Below are density of states near the Fermi level and defect formation energy for 8 point defects in crystals that contain tantalum. All values come from PBEsol calculations run in Quantum ESPRESSO 7.5.

| crystal | crystal structure | defect | DOS within 0.4 eV of the Fermi level (states/eV per atom) | defect formation energy (eV) |
|---|---|---|---|---|
| HfTaSi | Pnma | Hf vacancy, cell of 23 atoms | 0.6 | 5.053 |
| TiTaAl4 | Amm2 | Al vacancy (site 2 of 4), cell of 35 atoms | 0.4 | 1.716 |
| TaMo3N4 | P-6m2 | Mo vacancy (site 2 of 2), cell of 31 atoms | 0.4 | 1.072 |
| TaSiC2 | P6_3mc | C vacancy (3-fold site), cell of 31 atoms | 0.3 | 1.491 |
| TaWN2 | Pmm2 | Ta vacancy, cell of 31 atoms | 0.3 | 0.159 |
| ZrTa4C5 | I4/m | Ta vacancy, cell of 29 atoms | 0.3 | 5.060 |
| TaNb3N4 | C2 | Ta vacancy, cell of 31 atoms | 0.2 | 3.773 |
| Ta5NbN6 | P-6 | Ta vacancy (site 2 of 4), cell of 35 atoms | 0.2 | 4.277 |

The defect formation energy ranges from 0.159 eV for the Ta vacancy in TaWN2 to 5.060 eV for the Ta vacancy in ZrTa4C5. The table shows no clear relation between defect formation energy and density of states near the Fermi level. Similar defect formation energy does not mean similar density of states near the Fermi level: the Hf vacancy in HfTaSi and the Ta vacancy in ZrTa4C5 have defect formation energies of 5.053 eV and 5.060 eV, yet densities of states near the Fermi level of 0.6 states/eV per atom and 0.3 states/eV per atom.